Computed band gaps for a set of crystals of space group C2

The table lists the band gaps of 9 crystals of space group C2, calculated with HSE06@PBE in GPAW 26.7.0. The geometries used here were taken from earlier relaxations with PBEsol. The mean atomic mass in the table was obtained from the chemical formula and was not a result of the calculations.

| crystal | mean atomic mass (u) | band gap (eV) |
|---|---|---|
| Ga3In5Te8 | 113 | 0.5 |
| Zr2HfO6 | 51 | 6.1 |
| SnO2 | 50 | 4.0 |
| HfSiGeSnO8 | 44 | 5.2 |
| Ge3SnO8 | 39 | 4.6 |
| GeO2 | 35 | 5.3 |
| Li4YTaO6 | 33 | 5.9 |
| SiO2 | 20 | 7.5 |
| CO2 | 15 | 10.1 |

On the whole, the band gap and the mean atomic mass moved in opposite directions: crystals whose band gap was larger mostly had a lower mean atomic mass. The trend was broken by Zr2HfO6 and Ge3SnO8: although the band gap was larger for Zr2HfO6 (6.1 eV) than for Ge3SnO8 (4.6 eV), the mean atomic mass of Zr2HfO6 was higher, at 51 u against 39 u. The band gap fell steadily down the group, as shown by the series CO2 10.1 eV, SiO2 7.5 eV, GeO2 5.3 eV, SnO2 4.0 eV. Of the crystals in the table, CO2 had the largest band gap (10.1 eV) and Ga3In5Te8 the smallest band gap (0.5 eV).